### Computed values for crystals of space group P3m1 that contain nitrogen: effective hole mass, effective electron mass and minimum direct gap

Calculations with PBE in Quantum ESPRESSO 7.5 give the effective hole mass, effective electron mass and minimum direct gap of the 9 crystals of space group P3m1 that contain nitrogen listed in the table below. The structures used here are not relaxed with the present method but had been relaxed earlier with PBEsol. The mean atomic mass needs no calculation of this kind, since the formula determines it.

```
crystal    hole mass (mₑ)  mean atomic mass (u)  electron mass (mₑ)  minimum direct gap (eV)
AlGaIn2N4             0.3                    48                0.10                      0.6
In2BN3                0.2                    47                0.08                      0.4
YScN2                 0.4                    40                0.69                      1.9
Y2GaBN4               1.8                    39                0.21                      1.2
YAlN2                 1.9                    36                0.25                      2.5
B3AsPN                0.3                    25                0.32                      0.3
GaB3P2N2              0.4                    24                0.35                      0.6
Al2GaBN4              0.8                    24                0.33                      3.6
Sc2BN3                2.3                    24                1.19                      2.3
```

- Of all the crystals in the table, Sc2BN3 has the largest effective electron mass, 1.19 mₑ, and In2BN3 the smallest, 0.08 mₑ.
- On the whole, the effective electron mass is smaller where the mean atomic mass is higher. This is a tendency, not a strict law.
- Exceptions exist, and YScN2 and B3AsPN provide one. Although YScN2 has the higher mean atomic mass of the two, 40 u against 25 u, its effective electron mass of 0.69 mₑ is larger than that of B3AsPN, 0.32 mₑ.